# Calculated band gaps of crystals that contain caesium

The 12 crystals that contain caesium below are listed with their band gaps, computed by PBE+rVV10L in VASP. All calculations use structures previously relaxed with PBEsol. Mean atomic mass: computed from the formula, independent of the calculations.

| crystal | mean atomic mass (u) | band gap (eV) |
|---|---|---|
| CsAgO (I4/mmm) | 85.6 | 1.441 |
| CsCu2Br3 (Cmcm) | 83.3 | 1.745 |
| Cs4NaLiSb2Cl12 (I4/mmm) | 61.5 | 1.073 |
| CsCu2F3 (Cmcm) | 52.8 | 1.021 |
| Cs2KLiCl4 (P4mm) | 56.7 | 3.771 |
| Cs4ZrHfI12 (R-3m) | 129.1 | 1.763 |
| Cs4ZrHfI7Br5 (P1) | 116.1 | 1.827 |
| Cs2LiAgCl4 (P4mm) | 65.3 | 2.621 |
| Cs2NaSbCl6 (P4/mmm) | 62.3 | 1.105 |
| CsAg2I3 (Cmcm) | 121.6 | 2.261 |
| CsCu2I3 (Cmcm) | 106.8 | 2.159 |
| Cs2LiInCl4 (P4mm) | 66.2 | 2.882 |

- The band gap is largest for Cs2KLiCl4 and smallest for CsCu2F3, at 3.771 eV and 1.021 eV respectively.
- No trend linking mean atomic mass to band gap is evident in the data.
- Within the table, the 4 crystals that contain lithium show a mean band gap of 2.587 eV, compared with 1.665 eV for those that do not.